## Table: Young's modulus, Grüneisen parameter and longitudinal speed of sound for crystals that contain boron

The table below lists the Young's modulus, Grüneisen parameter and longitudinal speed of sound of 14 crystals that contain boron, which I calculated with PET-OMAD-S in UPET.

```
crystal            Young's modulus (GPa)  Grüneisen parameter at 300 K  longitudinal speed of sound (km/s)
Ga3BN4 (P-43m)                    316.99                          0.85                               8.131
Ga2BAs3 (P3m1)                    115.85                          0.81                               5.160
AlB2AsP2 (I-4m2)                  181.25                          0.74                               7.957
Sc3InB (Pm-3m)                    116.88                          0.77                               5.636
Hf3AlB8 (P6/mmm)                  424.82                          1.44                               7.009
GaBP2 (P3m1)                      164.25                          0.33                               7.186
Hf3TiB8 (P6/mmm)                  488.01                          1.42                               7.226
LuCo3B2 (P6/mmm)                  296.76                          1.89                               6.083
Mg3ScB8 (P6/mmm)                  321.56                          1.06                              10.805
Sc6InSnB2 (Fm-3m)                 142.52                          1.14                               5.968
YMg2B6 (R-3m)                     297.08                          1.24                               9.481
Nb2BAs (P6_3/mmc)                 279.56                          1.42                               6.548
Al3BP4 (P-43m)                    130.78                          0.53                               8.142
HfNbB4 (Pmmm)                     476.20                          1.67                               7.465
```

If we sort the table by Young's modulus, Ga2BAs3 comes at one end with 115.85 GPa and Hf3TiB8 at the other with 488.01 GPa. Where the Grüneisen parameter is larger, the Young's modulus is mostly higher as well.

Compare Ga2BAs3 and GaBP2. The Grüneisen parameter is 0.81 for Ga2BAs3 and 0.33 for GaBP2, the Young's modulus 115.85 GPa and 164.25 GPa. Here the crystal with the larger Grüneisen parameter has the lower Young's modulus, contrary to the trend. Among the 3 crystals that contain hafnium, the Young's modulus averages 463.01 GPa. Among the others it averages 214.86 GPa.